This record gives calculated lattice parameter a, elastic constant C44 and density for 11 crystals of the CsCl type. The calculations were run in UPET 0.3.1 with PET-OMat-S.

```
crystal	a (Å)	C44 (GPa)	density (g/cm³)
NiCu	2.8222	128	9.03
MnPd	3.1216	76	8.81
ScRh	3.2322	54	7.27
ScAg	3.4372	41	6.25
ZrRh	3.2944	39	9.02
HfPd	3.3228	38	12.90
LiAu	3.1241	37	11.10
LaMg	3.9691	32	4.33
CaTl	3.9053	27	6.82
LiMg	3.4228	27	1.29
PtSi	3.0749	2	12.75
```

- As a rule, where the density was higher, the lattice parameter a was smaller.
- The trend did not hold for HfPd compared with MnPd. Although HfPd had the higher density (12.90 g/cm³ versus 8.81 g/cm³), its lattice parameter a (3.3228 Å) was larger than that of MnPd (3.1216 Å).
- Another departure from the tendency was recorded for CaTl against LiMg. Although CaTl had the higher density of the two (6.82 g/cm³ versus 1.29 g/cm³), its lattice parameter a was larger than that of LiMg (3.9053 Å versus 3.4228 Å).
- Of all entries, HfPd had the highest density (12.90 g/cm³) and LiMg the lowest (1.29 g/cm³).